## Computed Poisson's ratio, longitudinal speed of sound and volume per atom across crystals that contain copper

The table lists the Poisson's ratio, longitudinal speed of sound and volume per atom of 6 crystals that contain copper, calculated with PBE in VASP 6.6.1.

\begin{tabular}{lrrrr}
\hline
crystal & structure & Poisson's ratio & longitudinal speed of sound (km/s) & volume per atom (Å³) \\
\hline
V6NiCu & Pm-3 & 0.30 & 6.68 & 12.904 \\
ScGaCu2O4 & P-3m1 & 0.34 & 6.28 & 12.298 \\
TaCuO3 & R-3c & 0.37 & 5.91 & 11.326 \\
ScInCu2 & Heusler & 0.30 & 4.66 & 16.607 \\
Cu3Pt & Cu3Au type & 0.35 & 4.44 & 12.974 \\
Cu4SeS & Amm2 & 0.32 & 3.49 & 17.757 \\
\hline
\end{tabular}

Crystals with a larger volume per atom mostly have a lower longitudinal speed of sound, though not without exception. Against this tendency, V6NiCu combines a larger volume per atom than TaCuO3 (12.904 Å³ against 11.326 Å³) with a longitudinal speed of sound that is higher (6.68 km/s against 5.91 km/s). The volume per atom ranges from 11.326 Å³ for TaCuO3 to 17.757 Å³ for Cu4SeS.